**Films that contain palladium compared by maximum atomic spin moment, density of states near the Fermi level and work function**

Calculations with r2SCAN in VASP give the maximum atomic spin moment, density of states near the Fermi level and work function of the 14 films that contain palladium collected in the table. The crystal structures had been relaxed beforehand with another method, PBEsol.

```
crystal            crystal structure                    film  max. spin moment of an atom (μB)  DOS within 0.2 eV of the Fermi level (states/eV per atom)  work function (eV)
Ni2PdPt(001)                       –  9 Å, Pt at the surface                              0.99                                                      0.819               5.291
MnPdGe(10-10)                  P-62m                   4.1 Å                              4.05                                                      0.406               4.347
FeNi2Pd2Pt(100)                   C2                   4.3 Å                              3.37                                                      0.805               5.009
Ba2CoPdAs2(11-20)                  –  9 Å, Co at the surface                              1.91                                                      0.427               3.075
Ni5Pd(001)                      P2/m                  18.3 Å                              0.86                                                      1.195               4.810
FeNi4Pd2(100)                   C2/m                   4.2 Å                              3.23                                                      0.942               4.589
Co3Pd(100)                      Imm2                   7.7 Å                              2.11                                                      0.733               4.355
Ni2Pd(100)                      Immm                   6.5 Å                              0.98                                                      1.134               4.384
MnPd(110)                  CsCl type                  13.0 Å                              4.25                                                      0.440               4.479
FePd3(111)                Cu3Au type                   8.8 Å                              3.49                                                      0.608               4.936
NiPd3(001)                      C2/c                   8.8 Å                              1.19                                                      0.928               4.990
CoPd(100)                       Pmmn                   5.3 Å                              2.24                                                      0.760               4.428
NiPd(001)                       C2/m                   4.3 Å                              0.91                                                      1.194               5.014
Mn2CoPd(110)                  P4/mmm                   6.2 Å                              3.97                                                      0.549               4.452
```

Crystals with a higher density of states near the Fermi level mostly have a smaller maximum atomic spin moment. The tendency has exceptions. One is FeNi2Pd2Pt(100), which has a higher density of states near the Fermi level than Ba2CoPdAs2(11-20) (0.805 states/eV per atom against 0.427 states/eV per atom) but a maximum atomic spin moment of 3.37 μB, larger than the 1.91 μB of Ba2CoPdAs2(11-20). Looking down the column for maximum atomic spin moment, we find the largest value for MnPd(110) (4.25 μB) and the smallest for Ni5Pd(001) (0.86 μB).